The distance to the site's neighbours and change in volume per atom below were calculated for 9 point defects in crystals that contain oxygen with rev-vdW-DF2, using VASP.

| crystal | crystal structure | defect | mean distance to neighbours (Å) | change in volume (%) |
|---|---|---|---|---|
| CuSe2O5 | C2/c | Bi-doped, cell of 32 atoms | 2.2974 | 6.64 |
| TaMoO4 | P-6m2 | Sb-doped, cell of 24 atoms | 2.2333 | 3.02 |
| VCuO4 | Imma | 25% Cr | 1.6382 | −0.65 |
| TiBrO | Pmmn | 12.5% Te | 2.6419 | 2.90 |
| CrInCl2O2 | Pmm2 | Sn-doped, cell of 24 atoms | 2.3352 | 5.24 |
| LiHO | P4/nmm | Mn-doped, cell of 48 atoms | 2.1534 | 2.92 |
| CrAlCl2O2 | Pmm2 | Co-doped, cell of 24 atoms | 2.0673 | −0.63 |
| PbO | P4/nmm | 12.5% Ag | 2.1445 | −1.51 |
| Mg2CdSnO4 | Pm | Cu-doped, cell of 32 atoms | 2.2537 | 0.60 |

Change in volume per atom and distance to the site's neighbours mostly rise together: a larger change in volume per atom usually means a larger distance to the site's neighbours. One exception is Bi-doped CuSe2O5 compared with TiBrO with 12.5% Te: a larger change in volume per atom (6.64 % against 2.90 %), but a smaller distance to the site's neighbours (2.2974 Å against 2.6419 Å). The largest change in volume per atom belongs to Bi-doped CuSe2O5 at 6.64 %, the smallest change in volume per atom to PbO with 12.5% Ag at −1.51 %.